Crystals of two elements: calculated net spin moment per atom and volume per atom

I calculated net spin moment per atom and volume per atom for 10 crystals of two elements with vdW-DF-cx, using VASP 6.6.1. The results are collected in the table below. The mean atomic mass is not a result of the calculations. It follows directly from the formula.

| crystal | net moment per atom (μB) | volume per atom (Å³) | mean atomic mass (u) |
|---|---|---|---|
| MnB2 (P6/mmm) | 0.6 | 7.5 | 25.5 |
| AlFe (CsCl type) | 0.3 | 11.6 | 41.4 |
| TiCo (CsCl type) | 0.3 | 12.7 | 53.4 |
| TiCu (CsCl type) | 0.4 | 14.2 | 55.7 |
| FeNi (CsCl type) | 1.7 | 11.1 | 57.3 |
| FeMo (CsCl type) | 0.9 | 13.1 | 75.9 |
| FePd (P4/mmm) | 1.6 | 13.2 | 81.1 |
| FePd (CsCl type) | 1.7 | 13.6 | 81.1 |
| MnW (Cmmm) | 0.6 | 13.4 | 119.4 |
| FePt (CsCl type) | 1.7 | 13.8 | 125.5 |

The mean net spin moment per atom is 1.3 μB for the 6 crystals that contain iron and 0.5 μB for those that do not. The net spin moment per atom and the mean atomic mass tend to rise together: a larger net spin moment per atom usually comes with a higher mean atomic mass. An exception is FeNi: its net spin moment per atom (1.7 μB) is larger than that of MnW (0.6 μB), yet its mean atomic mass (57.3 u) is lower than that of MnW (119.4 u).